# A table of Debye temperature, maximum zone-centre phonon frequency without LO shift and elastic constant C12 for crystals of space group P4mm

All the values in the table below come from calculations, not measurements: PBEsol in GPAW was used to work out the Debye temperature, maximum zone-centre phonon frequency without LO shift and elastic constant C12 of 15 crystals of space group P4mm.

```
crystal,elastic Debye temperature (K),"max. phonon at Γ, no LO shift (cm⁻¹)",C12 (GPa)
MoTeO6,658,949.77,198.9
WTeO6,610,991.15,221.3
MnCr3AlGa,595,408.11,132.7
Y2ScInN4,581,606.54,74.5
Al4CoRh2Ru,562,415.28,139.4
Ca2ZrTiO6,480,821.03,77.2
TiAlIrRu,422,415.66,224.5
TiTaGe2,390,318.52,92.5
PbTiO3,340,660.10,104.2
Na2Mg2SbP,300,316.65,6.8
Na2Zn2SeC,294,485.43,36.4
AlGaAu,228,354.27,82.0
Cs2Mg2SbP,203,289.01,6.8
NaLiAg2Se2,201,211.87,21.4
K2Ag2TeSe,181,143.44,9.1
```

The highest Debye temperature in this table is that of MoTeO6, 658 K, while the lowest is that of K2Ag2TeSe, 181 K. There is a tendency here: the higher the maximum zone-centre phonon frequency without LO shift, the higher the Debye temperature. It does not hold for every pair. Compare PbTiO3 with MnCr3AlGa. Although PbTiO3 has the higher maximum zone-centre phonon frequency without LO shift of the two (660.10 cm⁻¹ and 408.11 cm⁻¹), its Debye temperature of 340 K is lower than the 595 K of MnCr3AlGa. If we pick out the 3 crystals that contain selenium, their average Debye temperature is 225 K. For the others, it is 447 K. Whether every one of these crystals can be made is not something these calculations reveal, and some exist only on paper.